Listed are 16 crystals that contain hafnium together with their band gaps. The numbers come from calculations with HSE06@PBE, run in GPAW. Be aware that the structures were not relaxed with the same method. The relaxation was done earlier with PBEsol. The mean atomic mass in the table is taken from the formula, not from the calculations.

| crystal | structure | band gap (eV) | mean atomic mass (u) |
|---|---|---|---|
| HfSi2GeO8 | Pmm2 | 4.72 | 36.27 |
| HfSi2Ge3Sn2O16 | Pmm2 | 3.64 | 39.41 |
| HfSiGe2O8 | P3 | 6.10 | 39.99 |
| ZrHfSiO6 | P1 | 6.34 | 43.75 |
| HfSiO4 | P4/nbm | 6.09 | 45.10 |
| HfSiSn2O8 | Cmm2 | 3.83 | 47.67 |
| Ca4Zr3HfS12 | Pm | 1.49 | 49.86 |
| Hf2Si3C5 | P3m1 | 2.01 | 50.13 |
| CaHfO3 | P4mm | 5.36 | 53.31 |
| ZrHfO4 | Pmmn | 6.26 | 55.62 |
| ZrHfO4 | P2/c | 6.07 | 55.62 |
| Sr2HfSnO6 | Pmna | 4.52 | 56.84 |
| Ca3Hf4SnO12 | Im-3 | 5.50 | 57.24 |
| Hf2SiPbO8 | P3m1 | 3.10 | 60.02 |
| CaHf2SnO6 | P4/mmm | 4.00 | 61.18 |
| HfO2 | P4_2/mnm | 5.84 | 70.16 |

At 6.34 eV, ZrHfSiO6 tops the table in band gap, while Ca4Zr3HfS12 sits at the bottom with 1.49 eV. The band gap does not appear to depend in any clear way on the mean atomic mass for these crystals. With a mean atomic mass of 39.41 u, HfSi2Ge3Sn2O16 is close to HfSiGe2O8 at 39.99 u. Their band gaps are not close, though, at 3.64 eV and 6.10 eV.